The table below covers 8 crystals of space group P3m1 and gives the shear modulus, bulk modulus and elastic constant C44 of each. PET-OMat-S calculations in UPET 0.3.1 supply every value.

```
crystal     shear modulus (GPa)  bulk modulus (GPa)  C44 (GPa)
CrW3CN3                  172.41                 341     122.42
VMoC                     115.67                 235      84.05
ZrHf2B2C                  94.01                 181     129.42
Ni3CuAg2                  45.86                 139      36.73
Zn8Te3SeS4                24.91                  54      20.42
Zn2HgSeS2                 24.27                  57      22.00
Zn4Hg4SeS7                21.98                  56      20.67
Ge6SnPb                   16.21                  45      10.99
```

Ge6SnPb shows the lowest elastic constant C44 (10.99 GPa), while ZrHf2B2C shows the highest (129.42 GPa). The data show a tendency for the bulk modulus to follow the elastic constant C44, so crystals with a higher elastic constant C44 mostly show a higher bulk modulus.

The tendency does not hold for ZrHf2B2C and CrW3CN3. Although ZrHf2B2C has a higher elastic constant C44 (129.42 GPa, against 122.42 GPa for CrW3CN3), its bulk modulus of 181 GPa is lower than the 341 GPa of CrW3CN3. For the 3 crystals that contain carbon, the elastic constant C44 averages 111.96 GPa, compared with 22.16 GPa for the rest.